**Formation energy and density for a set of crystals of space group P4/nmm**

For each of 13 crystals of space group P4/nmm the table gives formation energy and density from r2SCAN calculations run in the unnamed plane-wave code.

\begin{tabular}{lrr}
\hline
crystal & formation energy (eV/atom) & density (g/cm³) \\
\hline
SrMnPF & -2.1282 & 4.4 \\
BaMgGe & -0.6434 & 4.5 \\
LaMgBN & -0.7719 & 4.9 \\
CaLiBi & -0.9444 & 5.3 \\
ZrTiGe & -0.4872 & 6.3 \\
CaZnBiF & -1.7735 & 6.6 \\
LaRuC & -0.1060 & 7.1 \\
ThAs2 & -1.2220 & 8.7 \\
TaAlN & -0.6747 & 9.4 \\
LuNiBC & -0.6753 & 9.4 \\
ThBiSe & -1.2816 & 10.1 \\
ThPt2Si2 & -1.1935 & 12.6 \\
TaPd & -0.3759 & 14.6 \\
\hline
\end{tabular}

No crystal in the table exceeds TaPd in density (14.6 g/cm³), and none falls below SrMnPF (4.4 g/cm³). No consistent trend links formation energy and density in these data.